**Table of distance to the site's neighbours and change in volume per atom across point defects in crystals that contain sulfur**

For 11 point defects in crystals that contain sulfur we calculated the distance to the site's neighbours and change in volume per atom with PBE+D3(BJ), using GPAW. The results are collected in the table below.

```
crystal     crystal structure                                            defect  mean distance to neighbours (Å)  change in volume (%)
Sn4Se3S5                 P3m1                                          16.7% Br                            2.950                  1.27
GeSn4Se5S5               P3m1                                          8.33% Bi                            2.831                  0.71
PtSnS4                   P2/m  25% As, −2.25% biaxial strain in the (001) plane                            2.702                  2.80
In2SeS                  P-6m2                                          6.25% Hg                            2.700                 -0.56
W2Mo2SeS7                P3m1                        Te-doped, cell of 48 atoms                            2.696                  1.48
MoS2                 P6_3/mmc                                            25% As                            2.669                  1.17
TiSnS4                  P-3m1                                            25% As                            2.642                 -1.79
ZrSnSe2S2                P3m1                        Nb-doped, cell of 24 atoms                            2.553                 -0.25
MoSeS                    P3m1                                          8.33% As                            2.531                 -0.22
Ta3NbS8                  Pmm2                         P-doped, cell of 24 atoms                            2.472                 -1.47
VMoS4                   P-3m1                                           4.17% P                            2.365                 -0.58
```

Of the crystals listed, Sn4Se3S5 with 16.7% Br has the largest distance to the site's neighbours (2.950 Å) and VMoS4 with 4.17% P has the smallest distance to the site's neighbours (2.365 Å). The table shows a positive tendency between distance to the site's neighbours and change in volume per atom. A larger distance to the site's neighbours mostly comes with a larger change in volume per atom. When GeSn4Se5S5 with 8.33% Bi and Te-doped W2Mo2SeS7 are compared, the tendency is reversed: GeSn4Se5S5 with 8.33% Bi has the larger distance to the site's neighbours, 2.831 Å against 2.696 Å, yet its change in volume per atom is smaller, 0.71 % against 1.48 %. Sn4Se3S5 with 16.7% Br and PtSnS4 with 25% As form a further exception. Sn4Se3S5 with 16.7% Br has 2.950 Å for its distance to the site's neighbours and PtSnS4 with 25% As has 2.702 Å, so the distance to the site's neighbours of Sn4Se3S5 with 16.7% Br is larger. Even so, Sn4Se3S5 with 16.7% Br has a change in volume per atom of 1.27 %, which is smaller than the 2.80 % of PtSnS4 with 25% As. The 5 crystals that contain tin have a mean distance to the site's neighbours of 2.736 Å. The others average 2.572 Å.